### Table of density and volume per atom for crystals that contain gallium

This entry gives the calculated density and volume per atom for 9 crystals that contain gallium, obtained with PBEsol in VASP.

| crystal | structure | density (g/cm³) | volume per atom (Å³) |
|---|---|---|---|
| Li2Ga2TeS3 | C2 | 3.6 | 21.8 |
| Al5GaAs6 | Pmm2 | 4.0 | 22.9 |
| AlGa2As2P | C2 | 4.4 | 21.9 |
| Al3GaB2Sb6 | P31m | 5.0 | 25.0 |
| YGaSi | P-62m | 5.4 | 19.1 |
| AlGaIn2As2N2 | Pm | 5.6 | 18.8 |
| ScGaAs2 | R-3m | 5.6 | 19.6 |
| Ga2Ru | Fddd | 9.6 | 13.9 |
| Hf4AlGa | I422 | 11.6 | 19.4 |

- Of all entries, Al3GaB2Sb6 has the largest volume per atom (25.0 Å³) and Ga2Ru the smallest volume per atom (13.9 Å³).
- A larger volume per atom generally goes along with a lower density in this table, although the trend is not strict.
- Al3GaB2Sb6 runs against this trend. Its volume per atom is larger than that of Li2Ga2TeS3 (25.0 Å³ against 21.8 Å³), yet its density is higher (5.0 g/cm³ against 3.6 g/cm³).
- Although Al3GaB2Sb6 has the larger volume per atom, it is the denser of the two, because its atoms are heavier on average: 75 u against 47 u for Li2Ga2TeS3.
- Among the crystals that contain aluminium, 5 in number, the volume per atom averages 21.6 Å³. Among the rest it averages 18.6 Å³.

Whether all of these crystals can be made does not follow from such calculations. Some exist only on paper.